Computed values: distance to the site's neighbours and change in volume per atom of point defects in crystals that contain sulfur

Below are the distance to the site's neighbours and change in volume per atom of 12 point defects in crystals that contain sulfur. We calculated them with r2SCAN+D3(BJ), using VASP 6.6.1.

| crystal | crystal structure | defect | mean distance to neighbours (Å) | change in volume (%) |
|---|---|---|---|---|
| Mo4Te3S5 | Cm | 25% Sc | 2.6527 | 3.5 |
| Mo4Se7S | R3m | I-doped, cell of 24 atoms | 2.8070 | 2.3 |
| MoSeS | P-6m2 | Sc-doped, cell of 24 atoms | 2.5118 | 2.2 |
| Hf2Sn2Se5S3 | Pm | Te-doped, cell of 24 atoms | 2.8855 | 2.0 |
| TiSnTe2S2 | P3m1 | As-doped, cell of 24 atoms | 2.6359 | 0.4 |
| GaS | P6_3/mmc | 6.25% Hg | 2.5300 | 0.3 |
| TiMoS4 | P-6m2 | N-doped, cell of 24 atoms | 1.9219 | 0.0 |
| W3MoS8 | P-6m2 | P-doped, cell of 36 atoms | 2.4047 | -0.3 |
| WMo3S8 | Imm2 | Fe-doped, cell of 24 atoms | 2.3436 | -0.4 |
| W2Se3S | P3m1 | V-doped, cell of 24 atoms | 2.4261 | -0.8 |
| ZrHf2Se2S4 | C2/m | 25% As | 2.6676 | -1.7 |
| Bi3Te2S | P-3m1 | 25% Se | 3.0912 | -2.5 |

Bi3Te2S with 25% Se has the largest distance to the site's neighbours in the table, at 3.0912 Å. N-doped TiMoS4 has the smallest distance to the site's neighbours, at 1.9219 Å. These crystals show no clear relation between change in volume per atom and distance to the site's neighbours. For the 3 crystals that contain tellurium, the distance to the site's neighbours averages 2.7933 Å. For all the others it averages 2.4998 Å.